## Calculated Fermi velocity and formation energy of crystals of two elements

The table below lists the Fermi velocity and formation energy of 20 crystals of two elements, calculated with PBEsol in the unnamed code. The formula alone determines the mean atomic mass, so that column is not a result of the calculations.

| crystal | mean atomic mass (u) | mean Fermi velocity (×10⁵ m/s) | formation energy (eV/atom) |
|---|---|---|---|
| LaO2 (I4/mmm) | 57 | 5.49 | −2.476 |
| HfN (rock salt) | 96 | 10.90 | −1.876 |
| RbO2 (I4/mmm) | 39 | 1.09 | −0.831 |
| LaAu (Cmcm) | 168 | 4.30 | −0.788 |
| TiTe (NiAs type) | 88 | 2.10 | −0.693 |
| NbPt3 (Cu3Au type) | 170 | 2.55 | −0.535 |
| AuSn2 (fluorite) | 145 | 9.64 | −0.149 |
| CuPt (Pmmn) | 129 | 3.68 | −0.084 |
| TiCu3 (Fm-3m) | 60 | 3.35 | −0.081 |
| NiSi (rock salt) | 43 | 7.95 | −0.032 |
| AgPt (Pmmn) | 151 | 7.20 | −0.004 |
| TaNb3 (Fm-3m) | 115 | 5.34 | −0.002 |
| Au3Pt (P-6m2) | 196 | 9.13 | 0.027 |
| Hf3Nb (Pmm2) | 157 | 3.49 | 0.095 |
| CuIr3 (P-6m2) | 160 | 4.01 | 0.113 |
| ReGe2 (I4/mmm) | 110 | 5.87 | 0.132 |
| CrSi2 (fluorite) | 36 | 3.96 | 0.147 |
| InGe (CsCl type) | 94 | 12.39 | 0.193 |
| NiW (CsCl type) | 121 | 3.16 | 0.318 |
| SiSn (CsCl type) | 73 | 14.73 | 0.370 |

SiSn has the highest Fermi velocity, 14.73 ×10⁵ m/s, and RbO2 the lowest, 1.09 ×10⁵ m/s. In this table, formation energy and Fermi velocity show no clear relation. Take the 3 crystals that contain silicon. Their mean Fermi velocity is 8.88 ×10⁵ m/s, against 5.51 ×10⁵ m/s for the others.